For 8 crystals with the Heusler structure that contain copper, the density of states near the Fermi level and Fermi velocity were computed at the LDA level with Elk. The table gives the results. Before these calculations, all structures were relaxed with a different method, PBEsol. Mean atomic masses are taken from the formulas and do not depend on the calculations.

| crystal | DOS within 0.2 eV of the Fermi level (states/eV per atom) | mean atomic mass (u) | mean Fermi velocity (×10⁵ m/s) |
|---|---|---|---|
| TiInCu2 | 0.485 | 72.44 | 4.41 |
| Ga2CuIr | 0.406 | 98.80 | 7.70 |
| ScInCu2 | 0.371 | 71.72 | 5.96 |
| YInCu2 | 0.349 | 82.70 | 6.63 |
| ZrZnCu2 | 0.328 | 70.92 | 5.59 |
| MgZnCu2 | 0.264 | 54.19 | 12.29 |
| Al2NiCu | 0.225 | 44.05 | 10.45 |
| LiAl2Cu | 0.221 | 31.11 | 8.90 |

The table shows a tendency for the density of states near the Fermi level to rise along with the mean atomic mass. An exception appears between Ga2CuIr (mean atomic mass 98.80 u, density of states near the Fermi level 0.406 states/eV per atom) and TiInCu2 (mean atomic mass 72.44 u, density of states near the Fermi level 0.485 states/eV per atom). The mean atomic mass is higher for Ga2CuIr, but its density of states near the Fermi level is lower. Among the 3 crystals that contain indium, the density of states near the Fermi level averages 0.402 states/eV per atom. Outside this group the average is 0.289 states/eV per atom. The mean atomic mass barely separates TiInCu2 (72.44 u) from ScInCu2 (71.72 u), while the density of states near the Fermi level does: 0.485 states/eV per atom against 0.371 states/eV per atom.